The table lists the gap between filled and empty levels and maximum atomic spin moment of 6 point defects in crystals that contain iodine, calculated with r2SCAN+rVV10 in the unnamed code.

\begin{tabular}{lrrrr}
\hline
crystal & crystal structure & defect & gap between filled and empty levels (eV) & max. spin moment of an atom (μB) \\
\hline
Ge3I5Br & P3m1 & I vacancy (site 2 of 5), cell of 35 atoms & 0.65 & 0.210 \\
PbI2 & P3m1 & S-doped, cell of 36 atoms & 0.00 & 0.272 \\
SnPb2I6 & P-3m1 & Te-doped, cell of 36 atoms & 0.07 & 0.299 \\
ZnAg2I4 & Pmn2\_1 & Bi-doped, cell of 28 atoms & 0.88 & 0.418 \\
NiIClO8 & R3 & N-doped, cell of 33 atoms & 1.20 & 1.664 \\
Ga2SnI6 & R3 & In-doped, cell of 36 atoms & 0.33 & 0.332 \\
\hline
\end{tabular}

The data show a general trend of maximum atomic spin moment rising with gap between filled and empty levels. For the I vacancy in Ge3I5Br and Te-doped SnPb2I6 the trend does not hold: the I vacancy in Ge3I5Br has the larger gap between filled and empty levels (0.65 eV, 0.07 eV for Te-doped SnPb2I6), and its maximum atomic spin moment of 0.210 μB is smaller than the 0.299 μB of Te-doped SnPb2I6. The largest gap between filled and empty levels is found for N-doped NiIClO8, the smallest gap between filled and empty levels for S-doped PbI2.